The table lists the calculated bulk modulus and lattice parameter a of 11 crystals of space group Im-3m, obtained with r2SCAN in the unnamed code.

```
crystal      bulk modulus (GPa)  a (Å)
Al3GaCo4                 200.24  5.656
Al4Co3Ru                 203.87  5.742
Al4Ni3Ru                 188.52  5.795
Al4RhRu3                 219.58  5.960
TaW7                     305.04  6.364
Ta7In                    193.05  6.636
Th4AsP3                  107.47  7.165
Th4As3P                  103.35  7.258
InSb7                     58.43  7.558
La4Mg3Zn                  36.70  7.834
Ba3CaTi4O12              183.61  7.920
```

The lattice parameter a is largest for Ba3CaTi4O12 (7.920 Å) and smallest for Al3GaCo4 (5.656 Å). A larger lattice parameter a mostly goes with a lower bulk modulus. TaW7 runs against this tendency: its lattice parameter a is larger than that of Al3GaCo4 (6.364 Å vs. 5.656 Å), but its bulk modulus is higher (305.04 GPa vs. 200.24 GPa).